# Table of shear modulus and elastic constant C12 for crystals that contain germanium

Listed below are 18 crystals that contain germanium with their shear modulus and elastic constant C12. All values were computed with CHGNet 0.3.0 using the chgnet package.

| crystal | shear modulus (GPa) | C12 (GPa) |
|---|---|---|
| GeC (rock salt) | 91.72 | 249.4 |
| HfGeO4 (R-3m) | 58.57 | 213.6 |
| GeC (zinc blende) | 25.44 | 195.0 |
| Ni3Ge (Cu3Au type) | 33.57 | 169.8 |
| GeO2 (rutile) | 99.20 | 159.0 |
| GeO2 (P4_2/mnm) | 99.18 | 158.9 |
| HfGeO4 (I-4m2) | 30.51 | 141.4 |
| Fe3Ge (Cu3Au type) | 20.53 | 103.0 |
| Ti3GeS4O (P-6m2) | 22.30 | 90.4 |
| SiGe (rock salt) | 22.12 | 71.8 |
| ZnCu2GeS4 (I-42m) | 10.49 | 62.4 |
| ZnGeP2 (I-42d) | 8.98 | 59.0 |
| Mg2Ge (antifluorite) | 15.41 | 52.0 |
| GeTe (rock salt) | 4.79 | 40.4 |
| CsGeI3 (cubic perovskite) | 4.06 | 17.5 |
| CsGeBr3 (cubic perovskite) | 6.01 | 17.1 |
| CsGeCl3 (cubic perovskite) | 10.52 | 16.5 |
| CsRbGeF6 (F-43m) | 4.70 | 9.8 |

Of all entries, GeC (rock salt) has the highest elastic constant C12, at 249.4 GPa. CsRbGeF6 has the lowest, at 9.8 GPa. The elastic constant C12 and the shear modulus broadly increase together across the table.

HfGeO4 (R-3m) and GeO2 (rutile) depart from this. HfGeO4 (R-3m) has the higher elastic constant C12 (213.6 GPa against 159.0 GPa), yet its shear modulus is lower (58.57 GPa against 99.20 GPa). Replacing one element by the next member of its group raises the elastic constant C12 at each step: CsGeCl3 16.5 GPa, CsGeBr3 17.1 GPa, CsGeI3 17.5 GPa. Dividing the table by whether the crystals contain caesium gives 4 crystals with a mean elastic constant C12 of 15.2 GPa and a remainder with a mean of 126.2 GPa.